A data brief on crystals with the bcc structure: lattice parameter a, density and density of states near the Fermi level

The lattice parameter a, density and density of states near the Fermi level shown for the following 6 crystals with the bcc structure were obtained by calculation, with PBE+D3(BJ) as the method and CP2K as the code.

| crystal | a (Å) | density (g/cm³) | DOS within 0.2 eV of the Fermi level (states/eV per atom) |
|---|---|---|---|
| Mg | 3.5524 | 1.80 | 0.37 |
| Na | 4.1137 | 1.10 | 0.44 |
| Sb | 3.7593 | 7.61 | 0.60 |
| Ba | 4.9811 | 3.69 | 1.07 |
| Ca | 4.3708 | 1.59 | 1.45 |
| Cs | 6.1491 | 1.90 | 1.13 |

- The highest density of states near the Fermi level in the table belongs to Ca, at 1.45 states/eV per atom, and the lowest to Mg, at 0.37 states/eV per atom.
- On the whole, the lattice parameter a and the density of states near the Fermi level rise together: a larger lattice parameter a mostly goes with a higher density of states near the Fermi level.
- For Na and Sb, the relation is reversed. The lattice parameter a of Na is larger (4.1137 Å against 3.7593 Å), but its density of states near the Fermi level is lower (0.44 states/eV per atom against 0.60 states/eV per atom).